Below you'll find lattice parameter b, lattice parameter c and density of states near the Fermi level of 7 crystals of space group Pmmm that contain copper, as calculated with vdW-DF-cx in SIESTA 5.4.2.

```
crystal    b (Å)  c (Å)  DOS within 0.2 eV of the Fermi level (states/eV per atom)
Zn2NiCu   3.2979  5.414                                                      0.384
InNiCuAg  4.0966  4.229                                                      0.411
InCuAgRh  3.8458  4.183                                                      0.234
InCuAgRu  3.9287  4.167                                                      0.771
InCuAgPt  3.9604  4.137                                                      0.374
InCuAgIr  3.9263  4.135                                                      0.275
FeCoCuPd  3.6381  3.836                                                      0.816
```

There's no obvious connection between lattice parameter c and lattice parameter b in these numbers. InNiCuAg has the largest lattice parameter b here (4.0966 Å), and Zn2NiCu the smallest (3.2979 Å).